### Calculated band gaps for crystals that contain oxygen

Below are 14 crystals that contain oxygen. Their band gaps come from calculations with HSE06, run in VASP. The crystal structures were relaxed beforehand with PBEsol, a different method from the one used for these values. The mean atomic mass follows from the formula alone. No calculation of the crystal is needed for it.

```
crystal             band gap (eV)  mean atomic mass (u)
HgO (I4/mmm)                0.000                 108.3
RbRe2O6 (Fd-3m)             0.000                  61.5
KVTeO (Pmm2)                0.000                  58.4
Cu2HIO (Pnma)               2.316                  54.2
Sr2CeSnO6 (P4/mmm)          4.505                  53.0
Sr2NiTeO6 (C2/m)            3.860                  45.8
LaYSc2O6 (P3m1)             4.969                  41.4
ScGaCu2O4 (P312)            3.082                  38.2
Nb2O5 (Pmmn)                3.593                  38.0
AlGaCu2O4 (C2/m)            2.963                  36.0
Zr2TiSi3O12 (P2)            5.943                  28.1
CuBO2 (P2_1/c)              3.137                  26.6
ScAl3O6 (R3)                7.189                  22.2
Na3LiB4O8 (P1)              6.136                  15.4
```

Of the crystals in the table, 3 contain scandium. These have a mean band gap of 5.080 eV. The other crystals have a mean of 2.950 eV. For most crystals here, the band gap and the mean atomic mass change in opposite directions. A larger band gap usually comes with a lower mean atomic mass. The tendency does not hold everywhere. Take Sr2CeSnO6 and AlGaCu2O4. The band gap of Sr2CeSnO6 is 4.505 eV and that of AlGaCu2O4 is 2.963 eV, so Sr2CeSnO6 has the larger band gap. Even so, the mean atomic mass of Sr2CeSnO6 is higher than that of AlGaCu2O4, 53.0 u compared with 36.0 u.